Crystals of space group R3m: longitudinal speed of sound, Young's modulus, bulk modulus and Debye temperature

This table gives 11 crystals of space group R3m and their longitudinal speed of sound, Young's modulus, bulk modulus and Debye temperature. All values come from PET-OMAD-S calculations run in UPET.

```json
[
  {"crystal": "TiSiC2", "longitudinal speed of sound (km/s)": 8.7, "Young's modulus (GPa)": 185, "bulk modulus (GPa)": 179.62, "elastic Debye temperature (K)": 650},
  {"crystal": "Al4AsP3", "longitudinal speed of sound (km/s)": 7.0, "Young's modulus (GPa)": 104, "bulk modulus (GPa)": 78.96, "elastic Debye temperature (K)": 467},
  {"crystal": "TaNbVC2", "longitudinal speed of sound (km/s)": 6.2, "Young's modulus (GPa)": 289, "bulk modulus (GPa)": 230.47, "elastic Debye temperature (K)": 492},
  {"crystal": "Al3In2As2P3", "longitudinal speed of sound (km/s)": 5.4, "Young's modulus (GPa)": 86, "bulk modulus (GPa)": 69.06, "elastic Debye temperature (K)": 338},
  {"crystal": "AlCu2Ag", "longitudinal speed of sound (km/s)": 4.5, "Young's modulus (GPa)": 72, "bulk modulus (GPa)": 128.04, "elastic Debye temperature (K)": 252},
  {"crystal": "Zn3CdSe3S", "longitudinal speed of sound (km/s)": 4.3, "Young's modulus (GPa)": 65, "bulk modulus (GPa)": 62.19, "elastic Debye temperature (K)": 255},
  {"crystal": "MgZn4Hg3S8", "longitudinal speed of sound (km/s)": 4.2, "Young's modulus (GPa)": 62, "bulk modulus (GPa)": 65.22, "elastic Debye temperature (K)": 245},
  {"crystal": "Ga2In2Sb3As", "longitudinal speed of sound (km/s)": 3.7, "Young's modulus (GPa)": 57, "bulk modulus (GPa)": 45.79, "elastic Debye temperature (K)": 211},
  {"crystal": "Zn4HgTe5", "longitudinal speed of sound (km/s)": 3.4, "Young's modulus (GPa)": 51, "bulk modulus (GPa)": 46.34, "elastic Debye temperature (K)": 190},
  {"crystal": "AgInTe2", "longitudinal speed of sound (km/s)": 3.0, "Young's modulus (GPa)": 29, "bulk modulus (GPa)": 39.93, "elastic Debye temperature (K)": 139},
  {"crystal": "Cs4SnTe3S", "longitudinal speed of sound (km/s)": 2.0, "Young's modulus (GPa)": 13, "bulk modulus (GPa)": 10.57, "elastic Debye temperature (K)": 102}
]
```

Most crystals with a higher Debye temperature also show a higher longitudinal speed of sound. Compare TaNbVC2 and Al4AsP3. The Debye temperature is 492 K for TaNbVC2 and 467 K for Al4AsP3. The longitudinal speed of sound is 6.2 km/s for TaNbVC2 and 7.0 km/s for Al4AsP3. So TaNbVC2 has the higher Debye temperature but the lower longitudinal speed of sound.